# Calculated band gaps of crystals that contain strontium

Using Quantum ESPRESSO at the TPSS level, we obtain the band gaps of 9 crystals that contain strontium, listed in the table. We take the crystal structures as relaxed with PBEsol and do not relax them again. We take the mean atomic mass directly from the formula, not from the calculations.

```json
[
  {"crystal": "Sr2CaWO6", "structure": "P2_1/c", "mean atomic mass (u)": 49.52, "band gap (eV)": 3.28},
  {"crystal": "SrCa4", "structure": "I4/m", "mean atomic mass (u)": 49.59, "band gap (eV)": 0.00},
  {"crystal": "SrZrO3", "structure": "P4/mbm", "mean atomic mass (u)": 45.37, "band gap (eV)": 3.50},
  {"crystal": "SrIr2", "structure": "cubic Laves", "mean atomic mass (u)": 157.35, "band gap (eV)": 0.00},
  {"crystal": "BaSr2Ti3O9", "structure": "Cmmm", "mean atomic mass (u)": 40.01, "band gap (eV)": 2.06},
  {"crystal": "SrTiO3", "structure": "P4mm", "mean atomic mass (u)": 36.70, "band gap (eV)": 2.10},
  {"crystal": "SrHg", "structure": "CsCl type", "mean atomic mass (u)": 144.11, "band gap (eV)": 0.00},
  {"crystal": "BaSrTi2O6", "structure": "Amm2", "mean atomic mass (u)": 41.67, "band gap (eV)": 2.08},
  {"crystal": "SrCd2P2", "structure": "P-3m1", "mean atomic mass (u)": 74.88, "band gap (eV)": 0.89}
]
```

Grouping the 5 crystals that contain oxygen gives a mean band gap of 2.60 eV. Outside this group the mean is 0.22 eV. The band gap and the mean atomic mass tend to run in opposite directions: where the band gap is larger, the mean atomic mass is usually lower. Sr2CaWO6 departs from this tendency. Its band gap is larger than that of BaSr2Ti3O9 (3.28 eV against 2.06 eV), but its mean atomic mass is higher (49.52 u against 40.01 u). SrZrO3 and SrTiO3 contradict the tendency too. The band gap is 3.50 eV for SrZrO3 and 2.10 eV for SrTiO3, so SrZrO3 has the larger band gap, yet the mean atomic mass of SrZrO3, at 45.37 u, is higher than the value of 36.70 u for SrTiO3.

These calculations do not show whether all of these crystals can be made, and some of them exist only on paper.